# Table of formation energy, mean nearest-neighbour distance and density: crystals that contain antimony

The following table gives formation energy, mean nearest-neighbour distance and density for 12 crystals that contain antimony. These are calculated values, obtained with SIESTA at the WC level. Unlike the other columns, the mean atomic mass is fixed by the formula and not calculated.

| crystal | formation energy (eV/atom) | mean nearest-neighbour distance (Å) | mean atomic mass (u) | density (g/cm³) |
|---|---|---|---|---|
| Ba2LaSbO6 (C2/m) | -2.718 | 2.2038 | 63.13 | 6.481 |
| Al5SbAs3P (Cm) | -0.419 | 2.4561 | 51.24 | 3.576 |
| Ga5Sb2P3 (R3m) | -0.206 | 2.4264 | 68.51 | 4.771 |
| Ga5InSb3As2P (Cm) | -0.184 | 2.5236 | 84.13 | 5.279 |
| LiHgSnSb2 (P-4m2) | -0.104 | 2.9017 | 113.95 | 6.327 |
| Ni6SbSe2 (I4mm) | -0.102 | 2.4259 | 70.21 | 8.332 |
| AlGaIn6Sb6P2 (Imm2) | -0.091 | 2.6214 | 98.63 | 5.262 |
| GaInSb2 (F-43m) | -0.079 | 2.7213 | 107.02 | 5.524 |
| GeSb2Te2Se2 (Imm2) | -0.077 | 2.7497 | 104.18 | 5.897 |
| Ni6SbTe2 (I4mm) | -0.056 | 2.5554 | 81.01 | 8.877 |
| GeSb2Te2Se2 (I-4m2) | -0.046 | 2.8966 | 104.18 | 5.949 |
| GeBiSbTe4 (I-4m2) | -0.014 | 3.0120 | 130.54 | 6.732 |

The data suggest that the mean nearest-neighbour distance is generally larger for crystals with a higher mean atomic mass. Compare Ni6SbSe2 with Al5SbAs3P: mean atomic mass 70.21 u against 51.24 u, mean nearest-neighbour distance 2.4259 Å against 2.4561 Å. Here the higher mean atomic mass comes with a smaller mean nearest-neighbour distance, contrary to the tendency. The mean nearest-neighbour distance ranges from 2.2038 Å for Ba2LaSbO6 to 3.0120 Å for GeBiSbTe4.